The following table gives calculated values of ionisation energy, minimum direct gap and electron affinity for 15 films with (110) faces. All calculations used LDA and were run in VASP 6.6.1. The geometries used here come from an earlier relaxation with PBE.

```
crystal          crystal structure                     film  ionisation energy (eV)  minimum direct gap (eV)  electron affinity (eV)
GeO2(110)                   rutile                    6.3 Å                   8.370                      1.7                   6.704
BN(110)                zinc blende                    7.7 Å                   6.891                      2.9                   4.572
AgGaS2(110)                      –    8 Å, S at the surface                   6.186                      1.6                   4.661
GaN(110)               zinc blende                    9.7 Å                   6.089                      1.5                   4.674
MgTe(110)              zinc blende                   20.7 Å                   6.003                      2.3                   3.752
LiInTe2(110)                 I-42d                    9.2 Å                   5.796                      1.6                   4.238
Ga2Ag2TeS3(110)                  –   8 Å, Te at the surface                   5.757                      1.6                   4.197
HfO2(110)                 I4_1/amd                    4.2 Å                   5.699                      2.7                   2.973
B7As2P5(110)                     –  11 Å, As at the surface                   5.472                      1.3                   5.223
InP(110)               zinc blende                    8.4 Å                   5.420                      1.1                   4.329
GaAs(110)              zinc blende                    6.1 Å                   5.233                      0.9                   4.949
GaSb(110)              zinc blende                    4.4 Å                   5.047                      1.2                   4.201
InAs(110)              zinc blende                   17.5 Å                   5.039                      0.2                   4.810
Ge5Sn(110)                    C2/m          7.9 Å, H-capped                   4.958                      1.2                   3.753
Ca3BN3(110)                 P4/mmm                   12.6 Å                   3.082                      0.7                   2.421
```

In general, the higher the ionisation energy, the larger the minimum direct gap, although the trend is not strict. Compare AgGaS2(110) and HfO2(110): the ionisation energy is 6.186 eV for AgGaS2(110) and 5.699 eV for HfO2(110), so AgGaS2(110) has the higher ionisation energy. Its minimum direct gap, however, is smaller: 1.6 eV against 2.7 eV. The tendency fails for GaAs(110) and Ge5Sn(110) too. Although the ionisation energy of GaAs(110), 5.233 eV, is higher than that of Ge5Sn(110), 4.958 eV, the minimum direct gap of GaAs(110), 0.9 eV, is smaller than that of Ge5Sn(110), 1.2 eV. Compare LiInTe2(110) and HfO2(110). Their ionisation energies are close (5.796 eV and 5.699 eV), while their minimum direct gaps are not (1.6 eV and 2.7 eV).